## Ionisation energy and electron affinity of films with (110) faces, calculated values

Using VASP at the PBE+D3(BJ) level, I obtained the ionisation energy and electron affinity of 18 films with (110) faces, as listed below. The geometries come from a prior relaxation with PBE.

| crystal | crystal structure | film | ionisation energy (eV) | electron affinity (eV) |
|---|---|---|---|---|
| SnSiO4(110) | I4_1/amd | 7.0 Å | 7.848 | 6.2 |
| CdS(110) | zinc blende | 16.5 Å | 5.997 | 4.6 |
| SiO2(110) | – | 12 Å, O at the surface | 8.100 | 4.4 |
| AgGaS2(110) | I-42d | 10.2 Å | 5.952 | 4.4 |
| HgSe(110) | zinc blende | 4.4 Å | 5.399 | 4.3 |
| CdSe(110) | zinc blende | 6.6 Å | 5.657 | 4.2 |
| GaSb(110) | zinc blende | 13.2 Å | 4.482 | 4.1 |
| InAgSe2(110) | I-42d | 4.4 Å | 5.857 | 4.0 |
| AlCuTe2(110) | I-42d | 8.6 Å | 5.019 | 4.0 |
| CdTe(110) | zinc blende | 11.7 Å | 5.271 | 4.0 |
| AlN(110) | zinc blende | 4.7 Å | 5.165 | 3.6 |
| InAs(110) | zinc blende | 4.4 Å | 5.093 | 3.6 |
| Na2LiGaAs2(110) | Cmce | 13.9 Å | 4.124 | 3.4 |
| NaAgO(110) | half-Heusler | 8.1 Å | 3.502 | 3.4 |
| Li3As(110) | Fm-3m | 19.5 Å | 3.934 | 2.8 |
| MgO(110) | rock salt | 10.5 Å | 4.651 | 2.6 |
| LaSO(110) | Cmce | 5.4 Å | 4.100 | 2.0 |
| CaO(110) | rock salt | 13.7 Å | 3.646 | 1.4 |

Among these crystals, the electron affinity of SnSiO4(110) is largest, at 6.2 eV, while that of CaO(110) is smallest, at 1.4 eV. Crystals with a larger electron affinity mostly have a higher ionisation energy as well. Not every pair follows this. For GaSb(110) the electron affinity is 4.1 eV and for AlN(110) it is 3.6 eV, so GaSb(110) has the larger electron affinity, yet the ionisation energy of GaSb(110), 4.482 eV, is lower than that of AlN(110), 5.165 eV.